### Results for crystals that contain silicon: densities of states near the Fermi level

The table below holds the densities of states near the Fermi level of 11 crystals that contain silicon, obtained from PBE calculations performed in PySCF. Prior relaxation of the structures used PBEsol. The mean atomic mass requires no calculation, as the formula determines it.

\begin{tabular}{lrr}
\hline
crystal & mean atomic mass (u) & DOS within 0.2 eV of the Fermi level (states/eV per atom) \\
\hline
Re2SiGe (P2\_1) & 118 & 0.681 \\
TaSiAs (P4/nmm) & 95 & 0.249 \\
Rh4SiAs (R-3m) & 86 & 0.514 \\
PdSi (P2\_13) & 67 & 0.318 \\
RuSi (NiAs type) & 65 & 0.546 \\
TaSiC2 (P6\_3mc) & 58 & 0.331 \\
SiGe (NiAs type) & 50 & 0.354 \\
NiSi (P2\_13) & 43 & 0.341 \\
NiSi (zinc blende) & 43 & 0.477 \\
VSi2 (P6\_222) & 36 & 0.575 \\
Li3Si (Cu3Au type) & 12 & 0.483 \\
\hline
\end{tabular}

At the extremes of density of states near the Fermi level lie Re2SiGe, with 0.681 states/eV per atom, and TaSiAs, with 0.249 states/eV per atom. Knowing the mean atomic mass of a crystal in this table says little about its density of states near the Fermi level.